For 17 films that contain indium, I ran r2SCAN calculations in the unnamed plane-wave code and collected the mean nearest-neighbour distance and band gap in the table below.

| crystal | crystal structure | film | mean nearest-neighbour distance (Å) | band gap (eV) |
|---|---|---|---|---|
| AlIn6(100) | – | 12 Å, In at the surface | 3.10 | 0.0 |
| GaIn(110) | CsCl type | 15.0 Å | 3.00 | 0.0 |
| InN(11-20) | wurtzite | 3.6 Å | 2.05 | 1.3 |
| InSnBi(100) | I4mm | 5.4 Å | 3.16 | 0.0 |
| In2WO6(001) | P4_2/mnm | 9.6 Å | 1.96 | 2.0 |
| InAu2Pd6Sb3(100) | – | 8 Å, Au at the surface | 2.69 | 0.0 |
| InP(001) | rock salt | 10.9 Å | 2.69 | 0.0 |
| GaInP2(11-20) | P3m1 | 4.0 Å | 2.34 | 2.2 |
| In8Ag3Au(111) | Pm-3m | 3.8 Å | 2.79 | 0.0 |
| AlInCu2O4(10-10) | P-3m1 | 10.6 Å | 1.88 | 0.7 |
| YInN2(110) | P4/mmm | 4.8 Å | 2.28 | 0.0 |
| InCdAgSe3(010) | Cm | 8.5 Å | 2.57 | 1.5 |
| LaInCu2O4(010) | C2/m | 9.1 Å | 1.91 | 1.6 |
| Ga3In3Sb2As4(010) | Cm | 19.2 Å | 2.54 | 0.5 |
| Al2Ga2InSb5(11-20) | R3m | 6.6 Å | 2.67 | 0.3 |
| Hf2In5(100) | P4/mbm | 5.1 Å | 3.04 | 0.0 |
| Ga3InPt2(001) | – | 8 Å, In at the surface | 2.60 | 0.0 |

- The extremes of the mean nearest-neighbour distance are InSnBi(100) at 3.16 Å and AlInCu2O4(10-10) at 1.88 Å.
- There is a tendency for the band gap to be smaller where the mean nearest-neighbour distance is larger.
- An exception to this is GaInP2(11-20) compared with AlInCu2O4(10-10). Its mean nearest-neighbour distance is larger (2.34 Å against 1.88 Å), and still its band gap (2.2 eV) is larger than that of AlInCu2O4(10-10) (0.7 eV).
- InCdAgSe3(010) and Ga3InPt2(001) have nearly the same mean nearest-neighbour distance (2.57 Å and 2.60 Å), but clearly different band gaps: 1.5 eV and 0.0 eV.